## Crystals of space group P6_3/mmc, calculated elastic constant C11, density of states near the Fermi level and shear modulus

The following table gives elastic constant C11, density of states near the Fermi level and shear modulus for 7 crystals of space group P6_3/mmc. These are calculated values, obtained with VASP at the r2SCAN level. The mean atomic mass column comes from the formula alone and involves no calculation.

| crystal | C11 (GPa) | mean atomic mass (u) | DOS within 0.2 eV of the Fermi level (states/eV per atom) | shear modulus (GPa) |
|---|---|---|---|---|
| MoB2 | 532.2 | 39 | 0.18 | 234.0 |
| TiAs | 202.7 | 61 | 0.47 | 80.3 |
| Si | 197.2 | 28 | 0.38 | 68.4 |
| Ge | 154.1 | 73 | 0.43 | 55.2 |
| Sn | 80.1 | 119 | 0.02 | 25.4 |
| Pd | 220.9 | 106 | 2.13 | 25.4 |
| La | 44.0 | 139 | 1.49 | 13.9 |

There is a general tendency for the shear modulus to be higher where the elastic constant C11 is higher. Pd and Si are an exception: the elastic constant C11 of Pd is higher (220.9 GPa against 197.2 GPa), but its shear modulus of 25.4 GPa is lower than that of Si (68.4 GPa). Of the crystals listed, MoB2 has the highest elastic constant C11 (532.2 GPa) and La the lowest (44.0 GPa).